The table lists the band gap, electron affinity and ionisation energy of 14 films with (11-20) faces, all calculated with PBEsol in GPAW.

```
crystal	crystal structure	film	band gap (eV)	electron affinity (eV)	ionisation energy (eV)
CaSb2O6(11-20)	P-31m	10.5 Å	1.8	5.37	7.210
InBP2(11-20)	P3m1	3.6 Å	0.8	4.48	5.296
Ge7C(11-20)	P3m1	7.6 Å	0.2	4.40	4.556
NaBiTe2(11-20)	R3m	5.2 Å	1.0	4.26	5.281
InCuSe2(11-20)	P3m1	4.1 Å	1.0	4.03	5.068
CuH(11-20)	wurtzite	8.5 Å	0.7	3.82	4.562
Zn4SeS3(11-20)	P3m1	9.6 Å	2.3	3.66	5.974
Mg3ZnS4(11-20)	P-6m2	6.3 Å	2.3	3.42	5.683
MgZn2Te3(11-20)	P3m1	8.7 Å	2.0	3.42	5.427
MgSiN2(11-20)	P3m1	7.7 Å	1.7	3.08	4.819
Zn2PI(11-20)	P3m1	4.0 Å	2.8	3.05	5.882
NaS(11-20)	P6_3/mmc	8.9 Å	1.4	2.60	3.978
AlBN2(11-20)	–	9 Å, Al at the surface	2.7	2.44	5.179
Li2S(11-20)	P6_3/mmc	5.8 Å	3.0	2.05	5.011
```

At 3.0 eV, the band gap of Li2S(11-20) is the largest in the table. At the other end stands Ge7C(11-20), whose band gap of 0.2 eV is the smallest. The electron affinity and the band gap largely run against each other: a larger electron affinity usually comes with a smaller band gap. One exception is CaSb2O6(11-20), which has a larger electron affinity than CuH(11-20) (5.37 eV against 3.82 eV) but a larger band gap (1.8 eV against 0.7 eV). If we separate the 4 crystals that contain zinc from the rest, their mean band gap is 2.3 eV, compared with 1.4 eV for the rest.